**Maximum gap near the Fermi level and maximum atomic spin moment across point defects in crystals that contain oxygen**

This table gives maximum gap near the Fermi level and maximum atomic spin moment for 9 point defects in crystals that contain oxygen. Calculations done in VASP 6.6.1 at the PBE+U level. Geometry came from an earlier relaxation with PBEsol, not with the method used here.

\begin{tabular}{lrrrr}
\hline
crystal & crystal structure & defect & max. gap near the Fermi level (eV) & max. spin moment of an atom (μB) \\
\hline
ScFeBi2O6 & R3 & Fe-on-Bi antisite (site 2 of 2), cell of 30 atoms & 1.68 & 4.27 \\
CrBO3 & R-3c & Sn-doped, cell of 40 atoms & 2.33 & 3.19 \\
NaCrO2 & R-3m & S-doped, cell of 28 atoms & 2.74 & 3.03 \\
NbVO5 & Cc & 10\% N & 0.71 & 0.51 \\
ScGa2InO6 & R3 & 25\% Zn & 2.84 & 0.11 \\
MgGeO3 & Cm & 16.7\% Cu & 0.41 & 0.71 \\
MgZnSn2O6 & R3 & Zn-on-Sn antisite (site 2 of 2), cell of 40 atoms & 2.06 & 0.19 \\
TiSi2O6 & C2 & Nb-doped, cell of 36 atoms & 4.30 & 0.68 \\
SrTiO3 & cubic perovskite & H interstitial, cell of 41 atoms & 1.04 & 0.32 \\
\hline
\end{tabular}

For maximum gap near the Fermi level, Nb-doped TiSi2O6 is at the top with 4.30 eV and MgGeO3 with 16.7% Cu at the bottom with 0.41 eV. Maximum gap near the Fermi level and maximum atomic spin moment do not follow each other here in any clear way.